**Computed density, formation energy and electronic permittivity of crystals that contain fluorine**

The table lists the density, formation energy and electronic permittivity of 16 crystals that contain fluorine, calculated with PBE in VASP. No calculation enters the mean atomic mass, which is fixed by the chemical formula.

```
crystal           structure  density (g/cm³)  formation energy (eV/atom)  mean atomic mass (u)  electronic relative permittivity
Sr3CaF8               Pm-3m             3.91                     -3.9273                 37.91                             2.228
LaScF6                 P2/m             4.06                     -3.8891                 37.23                             2.640
CaMgF4                 Cmmm             2.82                     -3.6873                 23.40                             2.045
BaLiF3     cubic perovskite             5.11                     -3.5082                 40.25                             2.588
NaLiSc2F8              P2/m             3.10                     -3.5030                 22.65                             2.426
Li2HfF6               P-31m             4.97                     -3.4839                 34.04                             2.264
BeF2                 P6_222             2.07                     -3.2600                 15.67                             1.742
KLiF2                 I-42d             2.35                     -2.8008                 21.01                             1.954
KNaGeF6               F-43m             2.90                     -2.7076                 27.63                             1.875
CsRbCd2F6             Fm-3m             4.97                     -2.4453                 55.72                             2.491
CsKGaAgF6             F-43m             4.47                     -2.4200                 46.36                             2.458
BeF2               fluorite             3.28                     -2.3441                 15.67                             2.540
Li2AgF3            P6_3/mcm             4.40                     -2.2270                 29.79                             2.944
PbBIF4                F-43m             5.59                     -2.1969                 60.13                             4.692
LiAgF2             P6_3/mmc             5.53                     -1.9446                 38.20                             3.392
Pb2BrClF2              P4mm             7.03                     -1.7645                 94.62                             4.788
```

Crystals with a higher density tend to have a higher electronic permittivity as well. The trend does not hold for Li2HfF6 and BeF2 (fluorite). Although the density of Li2HfF6 is higher (4.97 g/cm³ compared with 3.28 g/cm³), its electronic permittivity is lower, at 2.264 against 2.540.

Pb2BrClF2 has the highest electronic permittivity in the table, and BeF2 (P6_222) has the lowest electronic permittivity. Although their density is almost equal, at 5.59 g/cm³ for PbBIF4 and 5.53 g/cm³ for LiAgF2, the two differ clearly in electronic permittivity: 4.692 against 3.392.